Calculations with PBEsol in the unnamed code gave change in volume per atom, distance to the site's neighbours and gap between filled and empty levels for 8 erbium-doped crystals. The results are listed below.

| crystal | crystal structure | defect | change in volume (%) | mean distance to neighbours (Å) | gap between filled and empty levels (eV) |
|---|---|---|---|---|---|
| TiO2 | P6_222 | Er-doped, cell of 27 atoms | 3.98 | 2.04 | 0.38 |
| TiSi3O8 | P2/m | Er-doped, cell of 48 atoms | 2.24 | 2.09 | 0.00 |
| GaAs | I-4m2 | Er-doped, +3% biaxial strain in the (001) plane, cell of 32 atoms | 1.44 | 2.74 | 0.00 |
| Ti2SiGeO8 | Immm | Er-doped, cell of 36 atoms | 2.90 | 2.10 | 0.00 |
| HfTiO4 | F-43m | Er-doped, cell of 24 atoms | 2.25 | 2.04 | 0.00 |
| HfSnO4 | P-42_1m | Er-doped, cell of 24 atoms | 1.36 | 2.16 | 0.00 |
| Sc2AlInO6 | R3 | Er-doped, cell of 40 atoms | 1.14 | 2.24 | 0.76 |
| TiSi2O6 | C2 | Er-doped, cell of 36 atoms | 2.97 | 2.04 | 0.43 |

The change in volume per atom is largest for Er-doped TiO2 (3.98 %) and smallest for Er-doped Sc2AlInO6 (1.14 %). Sorted by change in volume per atom, the crystals show a mostly falling distance to the site's neighbours. A crystal with a larger change in volume per atom usually has a smaller distance to the site's neighbours. Er-doped GaAs does not follow this. Its change in volume per atom is larger than that of Er-doped HfSnO4, 1.44 % against 1.36 %. Yet its distance to the site's neighbours is larger: 2.74 Å against 2.16 Å.